### Table of maximum atomic spin moment and density of states near the Fermi level for point defects in crystals that contain oxygen

The maximum atomic spin moment and density of states near the Fermi level in this table come from PBEsol calculations in GPAW and cover 7 point defects in crystals that contain oxygen.

| crystal | crystal structure | defect | max. spin moment of an atom (μB) | DOS within 0.4 eV of the Fermi level (states/eV per atom) |
|---|---|---|---|---|
| CoPtO2 | R-3m | Ag-doped, cell of 28 atoms | 0.5 | 0.417 |
| MnIn2FeO6 | P-6m2 | In vacancy, cell of 29 atoms | 3.2 | 0.254 |
| Ba2NbFeO6 | P4/mmm | O vacancy (next to 1 Fe and 1 Nb), cell of 29 atoms | 3.4 | 0.242 |
| VO2 | P4_2/mnm | 25% Co | 0.4 | 0.516 |
| FeHO2 | Pnma | 12.5% N | 1.0 | 0.482 |
| InCuSnO4 | Imma | In vacancy, cell of 27 atoms | 0.5 | 0.304 |
| RhIrO4 | Cmmm | V-doped, cell of 24 atoms | 0.6 | 0.478 |

The largest maximum atomic spin moment in the table belongs to the O vacancy in Ba2NbFeO6 (3.4 μB), the smallest to VO2 with 25% Co (0.4 μB). As a rule, the higher the density of states near the Fermi level, the smaller the maximum atomic spin moment, although the trend is not strict. One exception is FeHO2 with 12.5% N: its density of states near the Fermi level is higher than that of the In vacancy in InCuSnO4 (0.482 states/eV per atom against 0.304 states/eV per atom), yet its maximum atomic spin moment is larger (1.0 μB against 0.5 μB). For the crystals that contain iron, 3 in all, the maximum atomic spin moment averages 2.5 μB. For the remaining ones it averages 0.5 μB.